## Degree of spin polarisation near the Fermi level and density of states near the Fermi level of crystals of three elements

Below are 17 crystals of three elements. For each, degree of spin polarisation near the Fermi level and density of states near the Fermi level were calculated with revPBE, using GPAW. The structures used here come from a relaxation with PBEsol. That step came first.

| crystal | structure | degree of spin polarisation (%) | DOS within 0.2 eV of the Fermi level (states/eV per atom) |
|---|---|---|---|
| MnZnO2 | P3m1 | 78.5 | 0.103 |
| MnCoAs4 | P2/m | 60.1 | 0.362 |
| MnRuAs | P-62m | 37.2 | 0.453 |
| NaMnP | P4/nmm | 33.6 | 0.498 |
| GaCoO3 | cubic perovskite | 60.9 | 0.717 |
| Fe2Co3Ni3 | P-4m2 | 51.5 | 0.736 |
| Co2Cu3Ag | Pm | 59.7 | 0.752 |
| Ni2SeO | P4/mmm | 18.9 | 0.797 |
| Fe3NiPt | P4mm | 43.8 | 0.802 |
| Fe4Si3Pb | R3 | 76.6 | 0.822 |
| CrMoSi2 | P2_1 | 12.7 | 0.822 |
| CoCuAu2 | C2/m | 69.5 | 0.920 |
| ScVAs2 | R-3m | 76.9 | 0.935 |
| Co2NiPt3 | Cmmm | 57.3 | 1.057 |
| CoNiW2 | P4/mmm | 1.1 | 1.160 |
| MnCo6Pt | P4/mmm | 24.6 | 1.479 |
| Ca3Ce3Sn2 | Pmmm | 58.3 | 2.499 |

The degree of spin polarisation near the Fermi level is highest for MnZnO2 (78.5 %) and lowest for CoNiW2 (1.1 %). No clear link between the density of states near the Fermi level and the degree of spin polarisation near the Fermi level appears here.